# Crystals of space group Pm-3: formation energy, lattice parameter a and density

We calculated formation energy, lattice parameter a and density for 16 crystals of space group Pm-3. The runs used PBEsol in VASP. Results are in the table. Mean atomic mass comes from the chemical formula, not from the calculations.

| crystal | formation energy (eV/atom) | a (Å) | density (g/cm³) | mean atomic mass (u) |
|---|---|---|---|---|
| V6SiGe | −0.45 | 4.678 | 6.568 | 50.8 |
| Nb6AlIr | −0.34 | 5.119 | 9.614 | 97.1 |
| Nb6GaPt | −0.33 | 5.123 | 10.156 | 102.8 |
| Nb6AlPt | −0.33 | 5.131 | 9.579 | 97.4 |
| Ti6CuIr | −0.32 | 4.941 | 7.473 | 67.9 |
| V6CoRh | −0.27 | 4.659 | 7.676 | 58.4 |
| V6AlGe | −0.26 | 4.729 | 6.362 | 50.7 |
| Nb6InPt | −0.22 | 5.188 | 10.313 | 108.4 |
| Nb6InSn | −0.12 | 5.256 | 9.043 | 98.9 |
| Nb6GaIn | −0.10 | 5.188 | 8.822 | 92.7 |
| Cr6AlGa | −0.08 | 4.538 | 7.261 | 51.1 |
| V6InSn | 0.01 | 4.904 | 7.590 | 67.4 |
| Ta6InSn | 0.02 | 5.264 | 15.015 | 164.9 |
| CoCuMo6 | 0.10 | 4.843 | 10.204 | 87.3 |
| AgPtMo6 | 0.10 | 4.970 | 11.886 | 109.8 |
| CoCuW6 | 0.21 | 4.886 | 17.442 | 153.2 |

The lattice parameter a ranges from 4.538 Å for Cr6AlGa to 5.264 Å for Ta6InSn. Sorting by mean atomic mass roughly sorts by lattice parameter a too. A higher mean atomic mass mostly means a larger lattice parameter a. Compare CoCuW6 and Nb6GaIn. Mean atomic mass: 153.2 u and 92.7 u. Lattice parameter a: 4.886 Å and 5.188 Å. So CoCuW6 has the higher mean atomic mass but the smaller lattice parameter a. The 6 crystals that contain niobium have a mean lattice parameter a of 5.168 Å. The others average 4.841 Å.